The table lists band gap and mean nearest-neighbour distance for 8 crystals that contain tin. All values were calculated with PBE in Quantum ESPRESSO 7.5.

```
crystal        structure  band gap (eV)  mean nearest-neighbour distance (Å)
LaSn3         Cu3Au type           0.00                               3.4041
ScTaPd2Sn2           R3m           0.46                               2.6890
Si3Sn5             P-43m           0.00                               2.6750
VCoSn       half-Heusler           0.63                               2.5135
CaZr2SnO6         P4/mmm           2.60                               2.2400
ScMn5Sn2C2        I4/mmm           0.00                               2.2279
Ca2HfSnO6          Fm-3m           3.55                               2.2091
ZnAg2SnH8           P3m1           0.00                               1.7081
```

In this set, the mean nearest-neighbour distance does not follow the band gap in any clear way.